### Maximum gap near the Fermi level and maximum atomic spin moment for point defects in crystals that contain indium

The data set covers 8 point defects in crystals that contain indium. For each crystal it gives maximum gap near the Fermi level and maximum atomic spin moment, calculated with PBEsol using GPAW 26.7.0.

| crystal | crystal structure | defect | max. gap near the Fermi level (eV) | max. spin moment of an atom (μB) |
|---|---|---|---|---|
| AlIn2Sb3 | Cm | 12.5% Ti | 0.22 | 0.70 |
| InCl3 | – | Ti-doped, sheet, cell of 32 atoms | 2.88 | 0.69 |
| Al3InO6 | R3 | In vacancy, cell of 39 atoms | 3.59 | 0.29 |
| In2CdO4 | spinel | In vacancy, cell of 27 atoms | 0.85 | 0.28 |
| ScAlIn2O6 | R3 | 25% Ge | 1.89 | 0.22 |
| AlInO3 | P6_3/mmc | In vacancy, cell of 29 atoms | 2.33 | 0.20 |
| ScZnInO4 | R3m | Zn-on-In antisite, cell of 28 atoms | 1.91 | 0.08 |
| ScIn3O6 | R3 | 8.33% Cd | 1.88 | 0.07 |

The maximum gap near the Fermi level ranges from 0.22 eV for AlIn2Sb3 with 12.5% Ti to 3.59 eV for the In vacancy in Al3InO6. No clear trend links maximum atomic spin moment and maximum gap near the Fermi level in these data.